Calculated defect formation energy, outward shift of the neighbours and maximum shift of a host atom of point defects in crystals that contain tantalum

In what follows, 9 point defects in crystals that contain tantalum are compared by their defect formation energy, outward shift of the neighbours and maximum shift of a host atom, all calculated with PET-OMat-S in UPET.

| crystal | crystal structure | defect | defect formation energy (eV) | mean outward shift of neighbours (Å) | max. shift of a host atom (Å) |
|---|---|---|---|---|---|
| TaCo3 | Cu3Au type | Co-on-Ta antisite, cell of 32 atoms | 1.1 | -0.071 | 0.071 |
| TaNbCN | R3m | N vacancy, cell of 27 atoms | 1.4 | -0.023 | 0.063 |
| Hf2Ta3NbN6 | P-6m2 | Ta-on-Hf antisite, cell of 48 atoms | 1.4 | -0.022 | 0.025 |
| TiTaW | Imma | W-on-Ta antisite, cell of 36 atoms | 0.6 | -0.012 | 0.019 |
| TaNbAl6 | C2/m | Nb-on-Al antisite (next to 8 Al, 3 Nb and 1 Ta), cell of 24 atoms | 1.4 | -0.003 | 0.065 |
| Zr2Ta5C7 | C2/m | Zr-on-Ta antisite (site 3 of 3), cell of 28 atoms | -0.6 | 0.044 | 0.049 |
| HfTa2C3 | P-3m1 | Ta vacancy (site 1 of 3), cell of 47 atoms | 4.9 | 0.048 | 0.073 |
| Ta2Si3C5 | R3m | Si vacancy (site 1 of 3), cell of 39 atoms | 4.2 | 0.221 | 0.257 |
| TaAsBr | – | Br vacancy, sheet, cell of 35 atoms | 2.0 | 0.708 | 1.274 |

Crystals with a higher defect formation energy mostly have a larger maximum shift of a host atom as well. For the N vacancy in TaNbCN, the defect formation energy of 1.4 eV exceeds the 1.1 eV of the Co-on-Ta antisite in TaCo3, yet its maximum shift of a host atom is smaller, 0.063 Å against 0.071 Å, contrary to the trend.